**Films with (010) faces that contain oxygen and their calculated mean nearest-neighbour distance and surface energy**

For 7 films with (010) faces that contain oxygen, the mean nearest-neighbour distance and surface energy given below were obtained from MACE-MPA-0+D3(BJ) calculations performed in MACE 0.3.16.

```
crystal,crystal structure,film,mean nearest-neighbour distance (Å),surface energy (J/m²)
Sc2TiSiO7(010),Cm,8.7 Å,1.783,1.560
Ti2N2O(010),Cmc2_1,12.0 Å,1.844,1.485
TaNbO5(010),P2_1/m,3.8 Å,1.872,0.728
LiTaO3(010),Cmcm,7.5 Å,1.884,2.873
Li2PdO2(010),Immm,5.7 Å,1.941,1.172
Li2HfO3(010),C2/c,4.5 Å,2.029,3.010
RbKCu2O4(010),Amm2,4.7 Å,2.039,0.358
```

Within the present data, the surface energy gives no clear indication of the mean nearest-neighbour distance. RbKCu2O4(010) has the largest mean nearest-neighbour distance in the table (2.039 Å), and Sc2TiSiO7(010) the smallest mean nearest-neighbour distance (1.783 Å).